Table of outward shift of the neighbours and maximum shift of a host atom for point defects in crystals that contain hafnium

Ran 10 point defects in crystals that contain hafnium in VASP with PBEsol. The table lists the resulting outward shift of the neighbours and maximum shift of a host atom.

```
crystal,crystal structure,defect,mean outward shift of neighbours (Å),max. shift of a host atom (Å)
ZrHfSe4,R-3m,"Se vacancy (next to 3 Hf, 3 Se and 1 Zr), cell of 23 atoms",-0.21,0.7
Ba2ZrHfO6,P4/mmm,"Hf-on-Ba antisite, cell of 30 atoms",-0.01,0.4
ZrHf2NbO8,Amm2,"O vacancy (site 2 of 6), cell of 23 atoms",-0.27,0.3
HfWO5,Pmma,"W-on-Hf antisite, cell of 28 atoms",-0.12,0.2
HfTi4N5,C2/m,"N vacancy (next to 2 Hf and 4 Ti), cell of 29 atoms",0.07,0.1
HfTiN2,P4/mmm,"Hf vacancy, cell of 31 atoms",0.02,0.1
HfTi2N3,P-3m1,"Ti vacancy, cell of 23 atoms",0.07,0.1
Hf2Ti2C3N,R3m,"C vacancy (site 3 of 3), cell of 31 atoms",0.07,0.1
Hf2InC,P6_3/mmc,"C vacancy, cell of 31 atoms",0.07,0.1
Hf3TiN4,Pm-3m,"Hf-on-Ti antisite, cell of 32 atoms",0.01,0.0
```

- Most crystals here follow one pattern. The larger the outward shift of the neighbours, the smaller the maximum shift of a host atom. A few break it.
- One case that does not fit: the N vacancy in HfTi4N5 against the Hf-on-Ti antisite in Hf3TiN4. The outward shift of the neighbours of the N vacancy in HfTi4N5 is larger (0.07 Å against 0.01 Å). Its maximum shift of a host atom is larger (0.1 Å against 0.0 Å).
- The Se vacancy in ZrHfSe4 has the largest maximum shift of a host atom in the table, 0.7 Å. The Hf-on-Ti antisite in Hf3TiN4 has the smallest, 0.0 Å.